For 9 crystals that contain silicon, the table gives the elastic constant C11, volume per atom and elastic constant C12 as calculated with r2SCAN in the unnamed code.

<table>
<tr><th>crystal</th><th>structure</th><th>C11 (GPa)</th><th>volume per atom (Å³)</th><th>C12 (GPa)</th></tr>
<tr><td>TiPdSi</td><td>half-Heusler</td><td>209.9</td><td>16.6</td><td>131.93</td></tr>
<tr><td>AuSi</td><td>NiAs type</td><td>149.7</td><td>17.9</td><td>108.61</td></tr>
<tr><td>Si2SnC</td><td>P31m</td><td>224.5</td><td>17.4</td><td>63.15</td></tr>
<tr><td>Ca6SiGeN2</td><td>Fm-3m</td><td>109.6</td><td>21.9</td><td>37.56</td></tr>
<tr><td>Mg4SiGeO8</td><td>F-43m</td><td>317.2</td><td>9.7</td><td>116.51</td></tr>
<tr><td>WSiGe</td><td>P4/nmm</td><td>403.5</td><td>14.2</td><td>115.77</td></tr>
<tr><td>NbSi2</td><td>P6_422</td><td>368.2</td><td>14.6</td><td>68.08</td></tr>
<tr><td>CaSiO3</td><td>cubic perovskite</td><td>391.1</td><td>9.1</td><td>169.86</td></tr>
<tr><td>SiC7</td><td>P3m1</td><td>832.9</td><td>6.8</td><td>95.19</td></tr>
</table>

The largest volume per atom belongs to Ca6SiGeN2 at 21.9 Å³, the smallest volume per atom to SiC7 at 6.8 Å³. A larger volume per atom tends to go with a lower elastic constant C11. Not all crystals follow this. Si2SnC has a larger volume per atom than TiPdSi (17.4 Å³ against 16.6 Å³) but a higher elastic constant C11 (224.5 GPa against 209.9 GPa).